# Minimum direct gaps across crystals of space group P4/mmm that contain oxygen

These are calculated values, not measured ones: minimum direct gaps for 7 crystals of space group P4/mmm that contain oxygen, computed with PBEsol using FLEUR MaX-R8.1. Before these calculations, the structures had been relaxed with PBE. Unlike the other columns, the mean atomic mass comes from the formula, not from the calculations.

```
crystal    mean atomic mass (u)  minimum direct gap (eV)
Li2TaNbO6                  38.4                     2.02
Ba2ScTaO6                  59.7                     1.23
Ba2HfPbO6                  75.6                     1.32
K2TaNbO6                   44.8                     1.90
Hf3TiO8                    59.3                     1.37
LaTi2AgO6                  43.9                     2.07
Na2TaNbO6                  41.6                     1.97
```

Ba2ScTaO6 sits at the low end with a minimum direct gap of 1.23 eV, and LaTi2AgO6 at the high end with 2.07 eV. The mean atomic mass and the minimum direct gap tend to move in opposite directions in this table. Ba2HfPbO6 has a higher mean atomic mass than Ba2ScTaO6 (75.6 u vs. 59.7 u), yet the minimum direct gap of Ba2HfPbO6 is larger: 1.32 eV vs. 1.23 eV. Averaged over the 3 entries that contain niobium, the minimum direct gap is 1.96 eV. The remaining crystals average 1.50 eV. The series Li2TaNbO6 2.02 eV, Na2TaNbO6 1.97 eV, K2TaNbO6 1.90 eV changes one element down a group, and the minimum direct gap decreases at every step.